**Table of elastic constant C13, density, Fermi velocity and Poisson's ratio for crystals of the NiAs type**

The table lists the calculated elastic constant C13, density, Fermi velocity and Poisson's ratio of 13 crystals of the NiAs type, obtained with PBEsol in VASP.

| crystal | C13 (GPa) | density (g/cm³) | mean Fermi velocity (×10⁵ m/s) | Poisson's ratio |
|---|---|---|---|---|
| VN | 198.2 | 6.4 | 2.790 | 0.221 |
| NbP | 161.2 | 6.5 | 3.671 | 0.257 |
| AlRu | 157.5 | 7.7 | 4.403 | 0.346 |
| VAs | 150.8 | 7.1 | 2.201 | 0.260 |
| AgPt | 124.3 | 16.1 | 8.484 | 0.354 |
| RhBi | 96.7 | 12.5 | 6.320 | 0.338 |
| HfSe | 95.6 | 11.5 | 5.139 | 0.229 |
| CoBi | 91.8 | 12.3 | 4.146 | 0.291 |
| AuSn | 65.8 | 11.6 | 11.410 | 0.381 |
| LaTe | 54.2 | 6.6 | 3.806 | 0.310 |
| InSn | 41.7 | 6.8 | 10.417 | 0.407 |
| LaI | 38.9 | 7.1 | 3.961 | 0.220 |
| AlI | 16.7 | 4.0 | 5.617 | 0.231 |

A higher Poisson's ratio mostly goes with a higher Fermi velocity. Against this tendency, VAs has a higher Poisson's ratio than LaI (0.260 and 0.220) and still a lower Fermi velocity (2.201 ×10⁵ m/s and 3.961 ×10⁵ m/s). LaTe is a further exception: its Poisson's ratio is higher than that of HfSe (0.310 vs. 0.229), yet its Fermi velocity is lower than that of HfSe (3.806 ×10⁵ m/s vs. 5.139 ×10⁵ m/s). InSn has the highest Poisson's ratio in the table (0.407), and LaI has the lowest Poisson's ratio (0.220).